**Net spin moment per atom and volume per atom for a set of crystals that contain osmium**

VASP calculations at the PBE level gave the net spin moment per atom and volume per atom of 10 crystals that contain osmium shown in the table.

```
crystal,net moment per atom (μB),volume per atom (Å³)
TaOsAs2O8 (I-4),0.06,11.4
Mn6Ga16Os7 (Fm-3m),0.62,15.2
Ba2MnOs4Si4 (Cmcm),0.36,19.7
VOsC2 (Pnma),0.00,10.2
La7Ni2Os2B9 (C2/m),0.00,19.8
V2OsP2 (Pnnm),0.00,13.1
La2VOs2B2 (C2/c),0.00,16.9
ScMn2OsB4 (Cmcm),0.00,9.8
Na2LiOs2O6 (R-3),0.07,11.3
Cr3Os5B2 (P4/mbm),0.41,12.4
```

No clear relation between the net spin moment per atom and the volume per atom can be seen in this table. Of all crystals in the table, La7Ni2Os2B9 has the largest volume per atom, at 19.8 Å³. ScMn2OsB4 has the smallest, at 9.8 Å³.